Crystals of three elements: Young's modulus, density and electronic permittivity

The table lists Young's modulus, density and electronic permittivity for 18 crystals of three elements, calculated with LDA in VASP.

| crystal | structure | Young's modulus (GPa) | density (g/cm³) | electronic relative permittivity |
|---|---|---|---|---|
| ScInN2 | P3m1 | 128.83 | 5.4 | 6.822 |
| Li2SeO3 | Cc | 75.85 | 3.6 | 3.441 |
| Sc3Ga2N5 | C2/m | 339.81 | 5.5 | 9.635 |
| Rb3ICl2 | P-6m2 | 19.92 | 3.5 | 2.759 |
| Zr3HfO8 | C222 | 111.16 | 5.8 | 4.397 |
| ScInN2 | Pmmn | 303.59 | 6.7 | 9.109 |
| Rb2TeCl6 | Fm-3m | 26.20 | 3.5 | 3.860 |
| LaScO3 | P-6m2 | 108.72 | 4.3 | 4.036 |
| GaAlN2 | P-4m2 | 294.50 | 4.8 | 5.055 |
| Li2TeO3 | Cc | 68.71 | 4.5 | 4.091 |
| CaClF | P4/nmm | 92.10 | 3.3 | 3.250 |
| Na3ICl2 | P-6m2 | 26.04 | 3.1 | 3.051 |
| Li3PSe4 | I-42m | 24.44 | 3.5 | 5.626 |
| MgZnO2 | P-4m2 | 119.16 | 4.4 | 3.709 |
| LaLuO3 | P3m1 | 101.03 | 8.8 | 4.634 |
| LiAgS | Cmcm | 25.55 | 4.8 | 7.250 |
| RbAg3Cl4 | Pm-3m | 33.24 | 5.2 | 4.827 |
| AlGa2N3 | P3m1 | 290.47 | 5.3 | 5.253 |

The highest electronic permittivity in the table belongs to Sc3Ga2N5 (9.635), the lowest to Rb3ICl2 (2.759). Crystals with a higher electronic permittivity mostly have a higher density as well. Compare LiAgS (electronic permittivity 7.250, density 4.8 g/cm³) with LaLuO3 (electronic permittivity 4.634, density 8.8 g/cm³). Here the crystal with the higher electronic permittivity has the lower density. Splitting the table into the 4 crystals that contain scandium and the remainder gives mean electronic permittivities of 7.401 and 4.372, respectively.